## Calculated band gap and mean nearest-neighbour distance of crystals of space group P-4m2

The table below lists the band gap and mean nearest-neighbour distance of 12 crystals of space group P-4m2, calculated with r2SCAN+D4 in VASP. Unlike the other columns, the mean atomic mass is derived from the formula alone and was not calculated.

| crystal | band gap (eV) | mean atomic mass (u) | mean nearest-neighbour distance (Å) |
|---|---|---|---|
| AgInTe2 | 0.26 | 119.5 | 2.78 |
| InAlSb2 | 1.01 | 96.3 | 2.72 |
| ZnCdTe2 | 1.39 | 108.2 | 2.70 |
| Zn2TeSe | 1.50 | 84.3 | 2.51 |
| AlInP2 | 1.89 | 50.9 | 2.42 |
| GaBSb2 | 0.00 | 81.0 | 2.41 |
| MgCl2 | 5.75 | 31.7 | 2.34 |
| In2PN | 0.00 | 68.7 | 2.30 |
| GaBAs2 | 0.73 | 57.6 | 2.21 |
| GaBP2 | 0.66 | 35.6 | 2.11 |
| InAlN2 | 1.60 | 42.5 | 1.97 |
| GaBN2 | 3.61 | 27.1 | 1.71 |

The largest mean nearest-neighbour distance in the table belongs to AgInTe2 (2.78 Å), the smallest to GaBN2 (1.71 Å). Crystals with a higher mean atomic mass tend to have a larger mean nearest-neighbour distance as well, although the relation is not strict. One departure from the trend concerns In2PN and AlInP2. With a mean atomic mass of 68.7 u, In2PN lies above AlInP2 at 50.9 u, but its mean nearest-neighbour distance, 2.30 Å, is smaller than that of AlInP2, 2.42 Å.